**Formation energy and band gap of crystals of space group Cm that contain thallium**

The table below lists the formation energy and band gap of 8 crystals of space group Cm that contain thallium, calculated with PBE in GPAW 26.7.0.

| crystal | formation energy (eV/atom) | band gap (eV) |
|---|---|---|
| Tl3Se2SN | 0.108 | 0.3 |
| Tl6BiSbO6 | −0.770 | 1.3 |
| InTlBi2F8 | −2.161 | 3.3 |
| Na3Tl2Ag3Se4 | −0.509 | 1.1 |
| Tl6SbPO6 | −0.945 | 0.4 |
| Mg10Al3Tl | −0.003 | 0.0 |
| Tl6SbAsO6 | −0.809 | 1.3 |
| Tl3SeS2N | 0.102 | 0.3 |

As a rule, where the formation energy was higher, the band gap was smaller. The trend did not hold for Tl6BiSbO6 compared with Tl6SbPO6. Although Tl6BiSbO6 had the higher formation energy (−0.770 eV/atom versus −0.945 eV/atom), its band gap (1.3 eV) was larger than that of Tl6SbPO6 (0.4 eV). InTlBi2F8 came out with the largest band gap, 3.3 eV. At the other end, Mg10Al3Tl gave 0.0 eV.